I used GPAW with PBEsol to calculate the band gap and volume per atom for 10 crystals of space group R3m. The table gives the values I obtained.

```
crystal,band gap (eV),volume per atom (Å³)
Cs2TeI3Cl3,1.865,38.88
K2WI3Br3,0.000,34.25
BiTe3,0.000,31.25
VTl3SeS3,1.463,26.18
Ti2GeSnO8,3.673,24.62
ZnGeAsP,0.000,21.18
In2Cd4AgIr,0.000,19.01
LaTa3Pb3O12,2.887,13.14
TiCrCN,0.000,8.99
Si2GeN4,2.490,8.90
```

I also checked whether the band gap depends on the volume per atom, but the values in the table show no clear link. TiCrCN and Si2GeN4 have nearly the same volume per atom (8.99 Å³ and 8.90 Å³), but their band gaps are clearly different, at 0.000 eV and 2.490 eV.